## Computed densities of states near the Fermi level for crystals of space group P3m1

The table below lists densities of states near the Fermi level for 11 crystals of space group P3m1, calculated with MS2 in VASP 6.6.1. All calculations use structures relaxed previously with PBEsol. The mean atomic mass is not a calculated result. It follows directly from the formula.

```
crystal      mean atomic mass (u)  DOS within 0.2 eV of the Fermi level (states/eV per atom)
MnBiSeS                        94                                                      0.666
Fe3CoPt2                      103                                                      0.869
InBP2                          47                                                      0.068
Ta2NbCN2                       82                                                      0.396
TaWMo3P5                       81                                                      0.375
AgAuPd2Sn2                    126                                                      0.298
TaWMo3As5                     103                                                      0.428
Ta4GeSnC4                      96                                                      0.280
Co2NiMo2Si4                    53                                                      0.467
Fe3CoPd2                       73                                                      0.888
TaWMo3N5                       72                                                      0.434
```

Of all entries, Fe3CoPd2 has the highest density of states near the Fermi level, at 0.888 states/eV per atom. InBP2 has the lowest, at 0.068 states/eV per atom. Sorted by density of states near the Fermi level, the mean atomic mass values are scattered without a clear pattern. For TaWMo3N5 0.434 states/eV per atom, TaWMo3P5 0.375 states/eV per atom, TaWMo3As5 0.428 states/eV per atom, where one element moves down its group, density of states near the Fermi level changes direction along the way.